# Calculated defect formation energy and maximum shift of a host atom of point defects in crystals that contain selenium

SevenNet-l3i5+D3(BJ) calculations in SevenNet give the defect formation energy and maximum shift of a host atom shown below for 16 point defects in crystals that contain selenium.

```
crystal	crystal structure	defect	defect formation energy (eV)	max. shift of a host atom (Å)
Sn2SeS3	P3m1	Kr interstitial, cell of 25 atoms	3.062	0.5
ZrSnSe4	P-3m1	Se vacancy (next to 3 Zr), cell of 23 atoms	3.067	0.2
In6Se5S	Cm	In vacancy (site 2 of 6), cell of 35 atoms	1.669	1.4
MoSe2	P6_3/mmc	Se vacancy, cell of 23 atoms	1.660	0.1
Bi2SeO5	Aem2	O vacancy (site 5 of 6), cell of 31 atoms	2.305	0.3
SiSnSe2S2	Pm	S vacancy (next to 2 Si and 1 Sn), cell of 23 atoms	0.967	1.7
WMoSe3S	P3m1	W vacancy, cell of 23 atoms	3.006	0.1
W3Se2S4	P3m1	Se-on-S antisite (site 4 of 4), cell of 36 atoms	0.559	0.0
Sn4SeS7	Cm	S vacancy (site 3 of 7), cell of 23 atoms	1.722	0.6
BiSb3Se6	R3m	O interstitial, cell of 31 atoms	-0.645	0.5
W4Se5S3	Cm	S vacancy (site 3 of 3), cell of 23 atoms	3.237	0.1
InAgSe2	P-4m2	F interstitial, cell of 33 atoms	-1.364	0.3
Mo2SeS3	P3m1	S vacancy (site 2 of 3), cell of 23 atoms	3.131	0.1
W2Mo2Se5S3	P3m1	Se-on-W antisite (next to 3 S and 3 Se), cell of 36 atoms	4.321	0.3
HfSeS	–	Hf vacancy, sheet, cell of 35 atoms	7.490	0.1
BiSb3Te4Se2	R3m	Sb-on-Se antisite (6-fold site), cell of 30 atoms	1.079	0.1
```

In this set, the maximum shift of a host atom does not follow the defect formation energy in any clear way. Mean defect formation energy: 2.916 eV for the 10 crystals that contain sulfur, 1.017 eV for the others. The defect formation energy of the In vacancy in In6Se5S (1.669 eV) is close to that of the Se vacancy in MoSe2 (1.660 eV), while the maximum shifts of a host atom differ clearly (1.4 Å and 0.1 Å). Values of defect formation energy run from -1.364 eV (the F interstitial in InAgSe2) up to 7.490 eV (the Hf vacancy in HfSeS).